Below, 6 crystals of space group P4mm are listed together with their minimum direct gaps, which were obtained from HSEsol calculations in VASP 6.6.1. The structures used here had been relaxed beforehand with PBE. The mean atomic mass in the table is not a result of the calculations but follows from the formula.

| crystal | minimum direct gap (eV) | mean atomic mass (u) |
|---|---|---|
| Cs2BrCl | 5.455 | 95.29 |
| HfPbO3 | 3.637 | 86.74 |
| Rb2BrCl | 5.233 | 71.57 |
| KLaTaBiO6 | 2.805 | 66.39 |
| ZrTiPb2O6 | 3.785 | 64.95 |
| K2BrCl | 5.306 | 48.39 |

For Cs2BrCl a minimum direct gap of 5.455 eV was obtained, the largest in the set, and for KLaTaBiO6 one of 2.805 eV, the smallest. The values show no evident connection between the mean atomic mass and the minimum direct gap. The 3 crystals that contain chlorine have a mean minimum direct gap of 5.331 eV. For the others, the mean is 3.409 eV.